The table lists 15 crystals that contain cobalt with their density, density of states at the Fermi level and volume per atom. Every value comes from my PBE calculations in CP2K 2026.2.

| crystal | structure | density (g/cm³) | DOS at the Fermi level (states/eV per atom) | volume per atom (Å³) |
|---|---|---|---|---|
| TiCo2 | cubic Laves | 7.521 | 1.52 | 12.2 |
| TaCo2 | cubic Laves | 13.092 | 1.90 | 12.6 |
| NbCo2 | cubic Laves | 9.153 | 1.63 | 12.7 |
| CoSi2 | fluorite | 4.969 | 0.35 | 12.8 |
| CoRh | WC type | 10.412 | 1.02 | 12.9 |
| Al2CoIr | P2_1 | 9.516 | 0.53 | 13.3 |
| HfCo2 | cubic Laves | 12.226 | 1.55 | 13.4 |
| HfCoNiSi2 | I-4m2 | 8.644 | 0.50 | 13.5 |
| ZrCo2 | cubic Laves | 8.432 | 1.36 | 13.7 |
| Ta3Co3SiGe2 | P-6 | 11.829 | 0.69 | 13.9 |
| CoNiSi2Ge2 | R-3m | 6.170 | 0.24 | 14.3 |
| CoPtSiGe | Pm | 10.281 | 0.20 | 14.3 |
| CoPtSiGe | Pmn2_1 | 10.203 | 0.20 | 14.4 |
| HfCoPtSi2 | I-4m2 | 11.052 | 0.54 | 14.7 |
| CoPdSi2Ge2 | R-3m | 6.432 | 0.28 | 15.8 |

As far as I can see, volume per atom tends to drop as density of states at the Fermi level rises in this set. An exception I noticed is ZrCo2: its density of states at the Fermi level of 1.36 states/eV per atom is above the 0.35 states/eV per atom of CoSi2, but its volume per atom, 13.7 Å³, is larger than the 12.8 Å³ I get for CoSi2. Going down the group, the density of states at the Fermi level doesn't move in one direction: TiCo2 1.52 states/eV per atom, ZrCo2 1.36 states/eV per atom, HfCo2 1.55 states/eV per atom.